For 10 crystals of space group P-62m, I calculated the maximum atomic spin moment and density of states near the Fermi level with PBEsol in Quantum ESPRESSO 7.5, and the results are in the table below. As for the mean atomic mass, that is taken from the formula rather than calculated.

```
crystal      mean atomic mass (u)  max. spin moment of an atom (μB)  DOS within 0.2 eV of the Fermi level (states/eV per atom)
CrGaP                          51                               0.4                                                       0.79
Nb3Co3SiGe2                    70                               0.5                                                       0.77
V3As2Se3                       67                               1.0                                                       0.76
V3Sb2Se3                       79                               1.1                                                       0.77
Co5Cu                          60                               1.7                                                       0.73
Fe2P                           48                               2.1                                                       1.10
MnFeAs                         62                               2.9                                                       0.56
CrNiSb                         77                               3.0                                                       0.45
MnPdGe                         78                               3.3                                                       0.36
MnRuAs                         77                               3.5                                                       0.49
```

MnRuAs has the largest maximum atomic spin moment in the table, at 3.5 μB, and CrGaP the smallest, at 0.4 μB. Broadly speaking, a crystal with a larger maximum atomic spin moment has a lower density of states near the Fermi level, but the pattern is not strict. Fe2P doesn't follow this. Its maximum atomic spin moment is larger than that of V3As2Se3 (2.1 μB against 1.0 μB), yet its density of states near the Fermi level, 1.10 states/eV per atom, is higher than the 0.76 states/eV per atom of V3As2Se3.